## Density and lattice parameter c of crystals of the NiAs type

For 13 crystals of the NiAs type, the density and lattice parameter c were calculated with SevenNet-l3i5 using SevenNet 0.13.0. The results are given in the table.

```
crystal,density (g/cm³),c (Å)
CrAs,6.474,5.67
GaAs,6.036,6.42
TiS,4.469,6.47
ZrS,5.723,7.27
MnS,4.299,5.73
CuSn,7.842,5.06
NiCu,9.042,8.27
VS,5.169,6.12
TiO,5.399,5.56
PdTe,8.789,5.75
CuPt,15.310,8.59
TiSe,6.102,6.83
TiSb,6.343,6.26
```

CuPt has the highest density of all entries, 15.310 g/cm³, while MnS has the lowest density, 4.299 g/cm³. The data give no indication of a systematic dependence of the lattice parameter c on the density. For TiO 5.399 g/cm³, TiS 4.469 g/cm³, TiSe 6.102 g/cm³, the density does not vary monotonically with the position of the exchanged element in its group. Grouping the table by whether the crystals contain copper gives a mean density of 10.731 g/cm³ for those 3 crystals and 5.880 g/cm³ for the others.